Point defects in crystals that contain lithium and their maximum gap near the Fermi level and maximum atomic spin moment

We worked through 14 point defects in crystals that contain lithium in VASP, computing the maximum gap near the Fermi level and maximum atomic spin moment of each with HSE06, and the results went into the table below. Before any of this, the crystal structures had been relaxed with PBEsol.

| crystal | crystal structure | defect | max. gap near the Fermi level (eV) | max. spin moment of an atom (μB) |
|---|---|---|---|---|
| Li4PH | C2/c | H vacancy, cell of 23 atoms | 0.52 | 0.04 |
| Li3N | P6/mmm | Li vacancy (2-fold site), cell of 31 atoms | 0.77 | 0.36 |
| Li3P | P6_3/mmc | Zn-doped, +2% biaxial strain in the (0001) plane, cell of 72 atoms | 0.82 | 0.05 |
| Li5TiP3 | C2/c | Ti vacancy, cell of 35 atoms | 0.98 | 0.52 |
| Li2PdH4 | I4/mmm | Pd-on-Li antisite, cell of 28 atoms | 0.99 | 0.41 |
| LiNbO3 | R3c | Nb vacancy, cell of 39 atoms | 1.34 | 0.90 |
| Li2SnN2 | P-3m1 | Sn vacancy, cell of 44 atoms | 1.43 | 0.43 |
| Li3BS3 | Pnma | Ge-doped, cell of 28 atoms | 1.58 | 0.28 |
| Li2AlFeO4 | Pmn2_1 | S-doped, cell of 32 atoms | 3.36 | 4.15 |
| LiO | P-62m | Cl-doped, cell of 36 atoms | 3.51 | 0.09 |
| Li2NbSbO6 | R-3 | Li vacancy, cell of 39 atoms | 3.87 | 0.18 |
| NaLi2H3 | P-3m1 | Ca-doped, cell of 54 atoms | 4.35 | 0.19 |
| LiCl | rock salt | Cl vacancy, cell of 31 atoms | 4.65 | 0.02 |
| Li4BrCl3 | C2/m | Li vacancy (next to 1 Br and 5 Cl), +3% biaxial strain in the (001) plane, cell of 31 atoms | 6.58 | 0.21 |

S-doped Li2AlFeO4 stood out with the largest maximum atomic spin moment of the set, 4.15 μB, and the Cl vacancy in LiCl with the smallest maximum atomic spin moment, 0.02 μB. Here maximum atomic spin moment did not follow maximum gap near the Fermi level in either direction in any clear way. When we split the table, the 4 crystals that contain oxygen averaged a maximum atomic spin moment of 1.33 μB and the rest one of 0.25 μB.